### Formation energy and volume per atom in crystals of space group P4/mmm

The following table contains the formation energy and volume per atom of 9 crystals of space group P4/mmm. None of the values are measured. They were obtained from calculations with PBE+U in VASP.

| crystal | formation energy (eV/atom) | volume per atom (Å³) |
|---|---|---|
| Rb2KNi3F9 | -2.645 | 13.89 |
| Sr4MnIrO8 | -2.532 | 13.92 |
| Ba4CrRuO8 | -2.596 | 15.47 |
| CsKNi2F6 | -2.616 | 14.29 |
| Gd2In8Fe | -0.261 | 24.07 |
| Mg6MnCuO8 | -2.651 | 9.81 |
| Sr3EuTi4O12 | -3.550 | 12.26 |
| Sr2YV3O8 | -2.950 | 13.17 |
| SrEuAl2O5 | -3.261 | 12.24 |

As a rule, though not without exceptions, the crystals whose formation energy is higher are also those whose volume per atom is larger. A case that does not fit is that of Mg6MnCuO8 and Sr3EuTi4O12. The formation energy is -2.651 eV/atom for Mg6MnCuO8 and -3.550 eV/atom for Sr3EuTi4O12, and the volume per atom is 9.81 Å³ and 12.26 Å³, so the crystal with the higher formation energy here has the smaller volume per atom.